Carbon-doped crystals that contain oxygen, substitution energy, distance to the site's neighbours and gap between filled and empty levels from calculation

We report calculated substitution energy, distance to the site's neighbours and gap between filled and empty levels for 7 carbon-doped crystals that contain oxygen. Calculations used r2SCAN in the unnamed plane-wave code.

\begin{tabular}{lrrrrr}
\hline
crystal & crystal structure & defect & substitution energy (eV) & mean distance to neighbours (Å) & gap between filled and empty levels (eV) \\
\hline
SiO2 & P4\_2/mnm & C-doped, cell of 48 atoms & 9.096 & 1.90 & 3.5 \\
ZrSiO4 & I4\_1/amd & C-doped, cell of 36 atoms & 8.763 & 1.78 & 1.8 \\
Ca2SnO4 & Pbam & C-doped, cell of 56 atoms & 8.756 & 2.10 & 1.7 \\
ZnAlNO & Pca2\_1 & C-doped, cell of 32 atoms & 4.616 & 1.96 & 0.9 \\
PbTiO3 & P4mm & C-doped, cell of 30 atoms & 8.005 & 2.02 & 0.8 \\
SrTiO3 & cubic perovskite & C-doped, cell of 40 atoms & 8.706 & 2.05 & 0.5 \\
PbO2 & P4\_2/mnm & C-doped, cell of 24 atoms & 6.846 & 2.27 & 0.0 \\
\hline
\end{tabular}

The largest distance to the site's neighbours is found for C-doped PbO2, the smallest distance to the site's neighbours for C-doped ZrSiO4. A larger distance to the site's neighbours is mostly accompanied by a smaller gap between filled and empty levels. For C-doped Ca2SnO4 and C-doped PbTiO3 the trend does not hold: C-doped Ca2SnO4 has the larger distance to the site's neighbours (2.10 Å, 2.02 Å for C-doped PbTiO3), and its gap between filled and empty levels of 1.7 eV is larger than the 0.8 eV of C-doped PbTiO3. Only neutral defects are considered. Atoms added or removed are taken from or returned to the pure elements.